The table below lists the band gap, electron affinity and ionisation energy of 16 films with (001) faces, all calculated with HSE06@PBE in GPAW 26.7.0. Structural relaxation was carried out earlier with r2SCAN and not repeated for these calculations.

| crystal | crystal structure | film | band gap (eV) | electron affinity (eV) | ionisation energy (eV) |
|---|---|---|---|---|---|
| PtSnSe(001) | P2_13 | 6.4 Å | 1.07 | 4.58 | 5.646 |
| Li4HN(001) | I4_1/a | 7.4 Å | 1.90 | 1.32 | 3.221 |
| LuAgSe2(001) | P2_12_12_1 | 20.1 Å | 2.24 | 4.13 | 6.369 |
| Si(001) | diamond | 6.8 Å, H-capped | 2.41 | 3.30 | 5.712 |
| InI(001) | Cmcm | 4.7 Å | 2.58 | 3.15 | 5.725 |
| NaSbO2(001) | C2/c | 10.9 Å | 2.65 | 2.81 | 5.462 |
| MgSe(001) | rock salt | 10.9 Å | 2.93 | 2.99 | 5.923 |
| MgGeO3(001) | Pnma | 7.4 Å | 3.46 | 4.53 | 7.995 |
| BaO2(001) | I4/mmm | 13.7 Å | 3.99 | 1.69 | 5.679 |
| Na2Be2O3(001) | P2_1/c | 7.4 Å | 4.53 | 1.44 | 5.965 |
| SiGeO4(001) | P2_1 | 21.1 Å | 4.89 | 4.52 | 9.409 |
| NbAlO4(001) | C2/m | 18.5 Å | 5.27 | 2.86 | 8.127 |
| Al2Ge2O7(001) | C2/c | 13.7 Å | 5.39 | 3.80 | 9.188 |
| ZrO2(001) | P2_1/c | 7.8 Å | 5.77 | 2.58 | 8.346 |
| BeO(001) | P4_2/mnm | 8.1 Å | 7.07 | 1.25 | 8.324 |
| NaMgF3(001) | Pnma | 8.0 Å | 8.04 | 1.78 | 9.820 |

The ionisation energy and the band gap tend to rise together: a higher ionisation energy mostly goes with a larger band gap. One case running against this is LuAgSe2(001), whose ionisation energy (6.369 eV) exceeds that of BaO2(001) (5.679 eV) while its band gap (2.24 eV) is smaller than that of BaO2(001) (3.99 eV).

If we separate out the 3 crystals that contain germanium, their mean ionisation energy comes to 8.864 eV, compared with 6.486 eV for the rest. For the ionisation energy, the extremes are NaMgF3(001) (9.820 eV) and Li4HN(001) (3.221 eV), the former being the highest and the latter the lowest.